Crystals of three elements: mean nearest-neighbour distance and formation energy

Calculations with rev-vdW-DF2 in VASP gave mean nearest-neighbour distance and formation energy for 12 crystals of three elements. The results are listed below. The column for mean atomic mass is not a result of the calculations. It is taken from the formula.

| crystal | structure | mean nearest-neighbour distance (Å) | mean atomic mass (u) | formation energy (eV/atom) |
|---|---|---|---|---|
| ZnPbTe2 | P3m1 | 2.7756 | 131.94 | −0.2642 |
| GeSnSe2 | Cm | 2.6542 | 87.32 | −0.3581 |
| ZrTaSe4 | P-3m1 | 2.6506 | 98.01 | −1.0494 |
| PdTeSe | P3m1 | 2.6267 | 104.33 | −0.3229 |
| SiSbTe3 | R-3 | 2.6176 | 106.53 | −0.1004 |
| WAsBr | Pm | 2.5830 | 112.89 | −0.0202 |
| TaW3Se8 | Imm2 | 2.5542 | 113.69 | −0.6082 |
| PtSeS | P6_3mc | 2.4564 | 102.04 | −0.4077 |
| CdSe4S | Pmn2_1 | 2.3849 | 76.73 | 0.0296 |
| Al3Sb2N | Immm | 2.3332 | 56.41 | −0.1773 |
| Zn2Sb2O5 | P-3m1 | 2.2024 | 50.47 | −1.1331 |
| AlPS4 | I222 | 2.1043 | 31.03 | −0.6767 |

A higher mean atomic mass mostly goes with a larger mean nearest-neighbour distance. TaW3Se8 and GeSnSe2 break the trend. The mean atomic mass is higher for TaW3Se8 (113.69 u) than for GeSnSe2 (87.32 u). The mean nearest-neighbour distance is smaller for TaW3Se8 (2.5542 Å) than for GeSnSe2 (2.6542 Å). ZnPbTe2 has the largest mean nearest-neighbour distance in the table, 2.7756 Å. The smallest mean nearest-neighbour distance belongs to AlPS4, with 2.1043 Å.